So what's in the table: 10 crystals of space group Pmm2 that contain oxygen, with formation energy, lattice parameter a and density for each, worked out using LDA in SIESTA 5.4.2.

| crystal | formation energy (eV/atom) | a (Å) | density (g/cm³) |
|---|---|---|---|
| ScAlSb2O6 | -2.47 | 3.68 | 5.587 |
| MgSiI2O2 | -2.00 | 3.45 | 5.099 |
| ZnSn3O4 | -1.43 | 3.76 | 6.044 |
| TiTaSn2O6 | -2.59 | 3.96 | 7.537 |
| MgSnI2O2 | -1.84 | 3.68 | 5.551 |
| KInSeO | -1.22 | 3.54 | 4.189 |
| MgPbI2O2 | -1.59 | 3.72 | 6.272 |
| Nb2O5 | -3.03 | 3.79 | 5.206 |
| ScNbPb2O6 | -2.70 | 3.99 | 8.152 |
| MgGeI2O2 | -1.74 | 3.48 | 5.318 |

The range of lattice parameter a runs from 3.45 Å for MgSiI2O2 up to 3.99 Å for ScNbPb2O6. There's a general trend here: the higher the density, the larger the lattice parameter a, more or less. One exception is ScAlSb2O6 against Nb2O5: ScAlSb2O6 has the higher density (5.587 g/cm³ versus 5.206 g/cm³), but its lattice parameter a is smaller, 3.68 Å versus 3.79 Å.